## Table of formation energy, c-axis product of resistivity and mean free path and mean nearest-neighbour distance for crystals that contain silicon

This table holds formation energy, c-axis product of resistivity and mean free path and mean nearest-neighbour distance for 9 crystals that contain silicon. The values come from PBEsol calculations in the unnamed code.

\begin{tabular}{lrrr}
\hline
crystal & formation energy (eV/atom) & c-axis product of resistivity and mean free path (×10⁻¹⁶ Ω m²) & mean nearest-neighbour distance (Å) \\
\hline
VSiC2 (R3m) & 0.08 & 10.8 & 1.90 \\
MoSiC2 (R3m) & 0.28 & 37.2 & 1.92 \\
WSiC2 (R3m) & 0.30 & 23.1 & 1.93 \\
NbSiC2 (R3m) & 0.13 & 12.2 & 1.95 \\
TaNi2Si2 (I4/mmm) & -0.58 & 11.1 & 2.33 \\
NbNi2Si2 (I4/mmm) & -0.66 & 11.0 & 2.34 \\
HfNi2Si2 (I4/mmm) & -0.83 & 7.1 & 2.37 \\
ZrNi2Si2 (I4/mmm) & -0.90 & 7.1 & 2.37 \\
Ti3MoSi2 (P-3m1) & -0.63 & 10.5 & 2.56 \\
\hline
\end{tabular}

- The c-axis product of resistivity and mean free path averages 20.8 ×10⁻¹⁶ Ω m² over the 4 crystals that contain carbon and 9.4 ×10⁻¹⁶ Ω m² over all others.
- Where the formation energy is higher, the c-axis product of resistivity and mean free path is mostly larger as well.
- Compare VSiC2 and TaNi2Si2: the formation energy is 0.08 eV/atom against -0.58 eV/atom, the c-axis product of resistivity and mean free path 10.8 ×10⁻¹⁶ Ω m² against 11.1 ×10⁻¹⁶ Ω m², so VSiC2 combines a higher formation energy with a c-axis product of resistivity and mean free path that is smaller.